The following table gathers 13 sheets that contain sulfur. For each of them, the band gap, ionisation energy and electron affinity were obtained by calculation with rSCAN in GPAW 26.7.0. The structures used here are not relaxed with the present method but had been relaxed earlier with r2SCAN.

```
crystal      band gap (eV)  ionisation energy (eV)  electron affinity (eV)
InS                    2.2                   6.673                   4.498
Ga3TeSeS               2.2                   5.941                   3.783
Al3TeSeS               2.1                   5.933                   3.810
In2SeS                 2.0                   6.438                   4.420
NbS2Br2                1.9                   5.966                   4.088
In3TeSeS               1.8                   6.090                   4.265
NbS2I2                 1.7                   5.824                   4.095
ZrS2                   1.6                   6.868                   5.304
HfSn3S8                1.2                   7.027                   5.851
Hf3TeSeS4              1.1                   6.129                   4.980
VReS4                  1.1                   5.860                   4.711
Zr2Se3S                0.9                   6.144                   5.225
TiPt2TeSe4S            0.2                   5.032                   4.834
```

It is useful to split the table. The 3 crystals that contain indium average 2.0 eV in band gap, while the others average 1.4 eV. The electron affinity tends to run against the band gap. Crystals whose band gap is larger mostly show a smaller electron affinity, though not in every case. HfSn3S8 is an exception: its band gap is larger than that of TiPt2TeSe4S (1.2 eV against 0.2 eV), yet its electron affinity is larger, 5.851 eV against 4.834 eV. The same kind of exception appears when InS is set beside NbS2Br2. Here InS has the larger band gap (2.2 eV, compared with 1.9 eV), and yet its electron affinity is larger (4.498 eV, compared with 4.088 eV).